**Crystals that contain aluminium: elastic constant C33 and elastic constant C44**

Each row is one of 8 crystals that contain aluminium. The columns give the elastic constant C33 and elastic constant C44. These were calculated in UPET 0.3.1 with PET-OMAD-S.

```
crystal             C33 (GPa)  C44 (GPa)
KNaAl2Ge2 (P4mm)        21.35      13.60
AlAgHg2Se4 (I-42m)      63.33      22.45
Al2Ga3Sb3P2 (R3m)      116.92      26.73
LiAlS2 (I-42d)          64.24      32.57
Al6AsP5 (P3m1)         153.10      36.87
ZnAl2Se4 (I-4)          68.85      37.48
AlIn6N7 (I-4m2)        178.94      77.57
Sc2AlN3 (I4/mmm)       397.09     179.78
```

The largest value of the elastic constant C44 is 179.78 GPa, for Sc2AlN3. The smallest is 13.60 GPa, for KNaAl2Ge2. The elastic constant C33 and the elastic constant C44 tend to rise together. A higher elastic constant C33 mostly goes with a higher elastic constant C44. One exception is Al2Ga3Sb3P2. It has a higher elastic constant C33 than LiAlS2 (116.92 GPa against 64.24 GPa), but a lower elastic constant C44 (26.73 GPa against 32.57 GPa).